Calculated density of states near the Fermi level and Fermi velocity of crystals that contain nickel

With PBE in Elk 10.4.9, the density of states near the Fermi level and Fermi velocity were calculated for 11 crystals that contain nickel, and the table collects the results. The geometries come from an earlier relaxation with PBEsol.

| crystal | structure | DOS within 0.2 eV of the Fermi level (states/eV per atom) | mean Fermi velocity (×10⁵ m/s) |
|---|---|---|---|
| ZnInNiBi | P3m1 | 0.39 | 8.149 |
| NiPtSi | half-Heusler | 0.60 | 6.703 |
| ZnNiCu2 | P4/mmm | 0.28 | 6.339 |
| Ni2AgGe | Heusler | 0.58 | 5.702 |
| Ni2GeP | P-6m2 | 0.53 | 5.342 |
| AlNiPt | I4mm | 0.43 | 5.226 |
| NiIrRu2 | P3m1 | 0.99 | 3.997 |
| Ni2Mo | Immm | 0.71 | 3.859 |
| CrNi2 | Immm | 0.94 | 2.831 |
| AlNiRu | P3m1 | 0.93 | 2.421 |
| Mn2CoNi | P2/m | 1.51 | 2.042 |

At the extremes of Fermi velocity stand ZnInNiBi with 8.149 ×10⁵ m/s and Mn2CoNi with 2.042 ×10⁵ m/s. On the whole, the density of states near the Fermi level falls as the Fermi velocity rises, though not in every case. An exception is NiPtSi: its Fermi velocity is higher than that of AlNiPt (6.703 ×10⁵ m/s against 5.226 ×10⁵ m/s), yet its density of states near the Fermi level is higher (0.60 states/eV per atom against 0.43 states/eV per atom).